### Summary of effective hole mass, effective electron mass and formation energy for crystals that contain tellurium

For 8 crystals that contain tellurium, the effective hole mass, effective electron mass and formation energy were calculated with r2SCAN, using VASP. The results are given in the table below. Not all of these crystals are known to be makeable. Some exist only on paper, and calculations of this kind do not settle the question.

| crystal | structure | hole mass (mₑ) | electron mass (mₑ) | formation energy (eV/atom) |
|---|---|---|---|---|
| Cs4Te3Se3 | P1 | 1.66 | 0.5 | −0.99 |
| Li2SnTe3 | Cc | 0.46 | 0.6 | −0.70 |
| Cd4TeSeS2 | P3m1 | 0.32 | 0.1 | −0.69 |
| MnCd3Te4 | Pmm2 | 0.30 | 0.1 | −0.57 |
| ZnCd2Te2Se | I-4m2 | 0.22 | 0.1 | −0.61 |
| Cd4HgTe5 | Imm2 | 0.19 | 0.1 | −0.49 |
| Cd3HgTe3Se | Cm | 0.17 | 0.1 | −0.49 |
| AlAgHg2Te4 | I-42m | 0.13 | 0.1 | −0.31 |

In most cases, a larger effective hole mass goes together with a lower formation energy. Compare MnCd3Te4 and ZnCd2Te2Se: the effective hole mass is larger for MnCd3Te4 (0.30 mₑ as opposed to 0.22 mₑ), yet the formation energy of MnCd3Te4 is higher, at −0.57 eV/atom against −0.61 eV/atom. Of the crystals in the table, 3 contain mercury. Their mean formation energy is −0.43 eV/atom, while the remaining crystals average −0.71 eV/atom.